# A table of effective electron mass, formation energy and effective hole mass for crystals that contain tellurium

The table below lists the effective electron mass, formation energy and effective hole mass of 12 crystals that contain tellurium, all calculated with LDA in SIESTA.

| crystal | electron mass (mₑ) | formation energy (eV/atom) | hole mass (mₑ) |
|---|---|---|---|
| MgHgTeSe (R3m) | 0.04 | −0.62 | 0.10 |
| Zn4Te2SeS (P3m1) | 0.11 | −0.40 | 0.23 |
| Mg2Zn3CdTe2Se4 (Cm) | 0.12 | −0.67 | 0.30 |
| Cd4TeSe2S (Cm) | 0.06 | −0.49 | 0.15 |
| Al4TeSe2S (R3m) | 0.41 | −0.65 | 0.30 |
| Zn2Cd2TeSe3 (R3m) | 0.06 | −0.45 | 0.18 |
| Al4TeSe2S (P3m1) | 0.65 | −0.65 | 0.30 |
| Mg6HgTe7 (R3m) | 0.12 | −0.73 | 0.26 |
| Mg2Cd2TeSe3 (P3m1) | 0.11 | −0.80 | 0.39 |
| CuTeCN (P6_3mc) | 0.91 | 0.49 | 0.35 |
| Mo2TeSe3 (P3m1) | 0.53 | −0.58 | 1.11 |
| Mg2In2Te2S3 (P-3m1) | 0.27 | −0.89 | 0.24 |

Of all the crystals in the table, Mo2TeSe3 has the largest effective hole mass at 1.11 mₑ, while MgHgTeSe has the smallest effective hole mass at 0.10 mₑ. A larger effective hole mass mostly goes with a larger effective electron mass here, although the trend is not strict. Not all crystals follow this pattern. The effective hole mass is larger for Mg2Cd2TeSe3 (0.39 mₑ) than for Mg2In2Te2S3 (0.24 mₑ), whereas the effective electron mass of Mg2Cd2TeSe3 (0.11 mₑ) is smaller than that of Mg2In2Te2S3 (0.27 mₑ).